Below are 8 gallium-doped crystals. Their change in volume per atom and distance to the site's neighbours come from calculations with PBEsol, run in VASP.

| crystal | crystal structure | defect | change in volume (%) | mean distance to neighbours (Å) |
|---|---|---|---|---|
| Co2NiSi6 | P-3m1 | Ga-doped, cell of 36 atoms | 0.7 | 2.381 |
| Si9Ge | Cm | Ga-doped, cell of 30 atoms | 0.4 | 2.387 |
| Si5GeSn2 | Cmm2 | Ga-doped, cell of 32 atoms | 0.3 | 2.496 |
| InAuSb2 | P3m1 | Ga-doped, cell of 36 atoms | 0.3 | 2.686 |
| Al3NiPtRh | P4mm | Ga-doped, cell of 24 atoms | 0.2 | 2.790 |
| Al5Cd2 | I4/mmm | Ga-doped, cell of 35 atoms | -0.8 | 2.948 |
| YSc5N6 | P2/m | Ga-doped, cell of 24 atoms | -1.0 | 2.229 |
| La2Zr2O7 | Fd-3m | Ga-doped, cell of 44 atoms | -1.1 | 2.020 |

The largest change in volume per atom in this set belongs to Ga-doped Co2NiSi6, and the smallest change in volume per atom belongs to Ga-doped La2Zr2O7. Their values are 0.7 % and -1.1 %. The change in volume per atom and the distance to the site's neighbours show no clear relation in this table. Averaged over the 3 crystals that contain silicon, the change in volume per atom is 0.5 %. Averaged over all other crystals, it is -0.5 %.